Using the unnamed code, HSE06 calculations were carried out for 15 point defects in crystals that contain tin. The table holds their calculated density of states near the Fermi level and distance to the site's neighbours.

| crystal | crystal structure | defect | DOS within 0.4 eV of the Fermi level (states/eV per atom) | mean distance to neighbours (Å) |
|---|---|---|---|---|
| TaSn2 | I4/mcm | Al-doped, cell of 24 atoms | 0.39 | 3.35 |
| Pt2Sn3 | P6_3/mmc | 16.7% Al | 0.24 | 2.95 |
| Ti2Sn | P6_3/mmc | 25% Sb | 0.62 | 2.90 |
| La3SnO3 | C2/m | As-doped, cell of 28 atoms | 0.15 | 2.87 |
| Mo3Sn | Pm-3n | Bi-doped, cell of 32 atoms | 0.46 | 2.87 |
| Pd5GeSn | P4/mmm | Cd-doped, cell of 28 atoms | 0.18 | 2.86 |
| IrSn2 | fluorite | Bi-doped, cell of 24 atoms | 0.35 | 2.80 |
| Sn5Se7 | C2/m | 10% Bi | 0.18 | 2.79 |
| Ir5Sn7 | I4mm | In-doped, cell of 36 atoms | 0.30 | 2.78 |
| ZrHfSn | P-62m | Ti-doped, cell of 27 atoms | 0.43 | 2.77 |
| Cu3Sn | P6_3/mmc | 5.56% Mn | 0.23 | 2.77 |
| CuSn | NiAs type | Au-doped, cell of 32 atoms | 0.25 | 2.76 |
| Au2PdSn3 | R-3c | 16.7% Ga | 0.30 | 2.70 |
| AuSn | NiAs type | 6.25% Si | 0.27 | 2.67 |
| CaRu4Sn6 | I-42m | Al-doped, cell of 33 atoms | 0.46 | 2.63 |

The distance to the site's neighbours and the density of states near the Fermi level showed no evident connection across these crystals. The largest distance to the site's neighbours in the table belonged to Al-doped TaSn2 (3.35 Å), the smallest to Al-doped CaRu4Sn6 (2.63 Å).